Band gap, mean nearest-neighbour distance and formation energy in crystals that contain silicon, calculated values

Below are 9 crystals that contain silicon. For each, the table gives band gap, mean nearest-neighbour distance and formation energy as calculated with PBE+D3(BJ) in the unnamed code.

```
crystal       structure  band gap (eV)  mean nearest-neighbour distance (Å)  formation energy (eV/atom)
HfSi2Te8C          P3m1          0.000                                 2.41                      0.7180
SiPbSb2             R3m          0.000                                 2.68                      0.2943
SiGe2SnSe4S4         Pm          0.000                                 2.46                     -0.3295
HfWSi2O8           C2/m          0.000                                 1.77                     -2.5208
In2CdSiO4         P-3m1          0.000                                 2.02                     -1.1063
Si3As4            P-43m          0.316                                 2.40                     -0.0070
SiGeS4             Pbcm          1.932                                 2.19                     -0.5563
SiSeS              Ima2          2.012                                 2.20                     -0.5611
LiSiH3O3         Pna2_1          4.636                                 1.37                     -1.3916
```

The highest formation energy is that of HfSi2Te8C, at 0.7180 eV/atom. The lowest formation energy is that of HfWSi2O8, at -2.5208 eV/atom. The mean nearest-neighbour distance follows the formation energy in most cases. A higher formation energy tends to mean a larger mean nearest-neighbour distance. Compare HfSi2Te8C with SiPbSb2. HfSi2Te8C has the higher formation energy (0.7180 eV/atom against 0.2943 eV/atom), but its mean nearest-neighbour distance is smaller (2.41 Å against 2.68 Å). The mean formation energy is -1.6729 eV/atom over the 3 crystals that contain oxygen. Over the others it is -0.0736 eV/atom. PBE+D3(BJ) usually gives band gaps below the measured values.